## Table of calculated distance to the site's neighbours and change in volume per atom for point defects in crystals that contain selenium

The table lists the calculated distance to the site's neighbours and change in volume per atom of 14 point defects in crystals that contain selenium. All values were obtained with SevenNet-l3i5+D3(BJ) in SevenNet.

\begin{tabular}{lrrrr}
\hline
crystal & crystal structure & defect & mean distance to neighbours (Å) & change in volume (\%) \\
\hline
PdSeS & P2\_1/c & 25\% Ir & 2.38 & -2.60 \\
Cd3TeSe2 & P6\_3mc & Zn-doped, cell of 36 atoms & 2.50 & -1.29 \\
WSe2 & P6\_3/mmc & Cl-doped, cell of 24 atoms & 2.51 & -0.70 \\
In4TeSe2S & P3m1 & 12.5\% P & 2.52 & -0.44 \\
GaAgSeS & P-4 & Zn-doped, cell of 32 atoms & 2.32 & -0.23 \\
Ti2Sn3Se5S5 & P3m1 & 16.7\% Sb & 2.73 & -0.17 \\
Zn4Be2Se3S3 & Cm & P-doped, cell of 36 atoms & 2.26 & 0.20 \\
Sb2TeSe2 & R3m & Bi-doped, +3\% biaxial strain in the (0001) plane, cell of 35 atoms & 3.00 & 0.52 \\
ZrHf3Se8 & P-3m1 & I-doped, cell of 36 atoms & 2.96 & 0.91 \\
Sn3Se4S2 & P3m1 & 25\% Bi & 3.07 & 1.85 \\
Ga3InSe4 & P3m1 & Pb-doped, cell of 32 atoms & 2.77 & 1.88 \\
ZnCdTeSe & Pmm2 & 12.5\% Bi & 2.79 & 1.97 \\
MoSe2 & P6\_3/mmc & Bi-doped, cell of 24 atoms & 2.84 & 2.29 \\
PtSn3Se2S6 & Cm & I-doped, cell of 24 atoms & 2.94 & 3.45 \\
\hline
\end{tabular}

The distance to the site's neighbours is largest for Sn3Se4S2 with 25% Bi (3.07 Å) and smallest for P-doped Zn4Be2Se3S3 (2.26 Å). Where the distance to the site's neighbours is larger, the change in volume per atom is mostly larger too. One deviation from the trend is found when Cl-doped WSe2 is compared with P-doped Zn4Be2Se3S3: with a larger distance to the site's neighbours (2.51 Å against 2.26 Å), Cl-doped WSe2 nevertheless has a change in volume per atom that is smaller (−0.70 % against 0.20 %). A further exception is found for Bi-doped Sb2TeSe2 and ZnCdTeSe with 12.5% Bi: Bi-doped Sb2TeSe2 has the larger distance to the site's neighbours of the two (3.00 Å against 2.79 Å), yet its change in volume per atom (0.52 %) is smaller than that of ZnCdTeSe with 12.5% Bi (1.97 %). Averaged over the 3 crystals that contain tin, the distance to the site's neighbours is 2.91 Å. For the other crystals, the average is 2.62 Å. The distance to the site's neighbours of I-doped ZrHf3Se8 is 2.96 Å, close to the 2.94 Å of I-doped PtSn3Se2S6, whereas the change in volume per atom is 0.91 % for I-doped ZrHf3Se8 and 3.45 % for I-doped PtSn3Se2S6.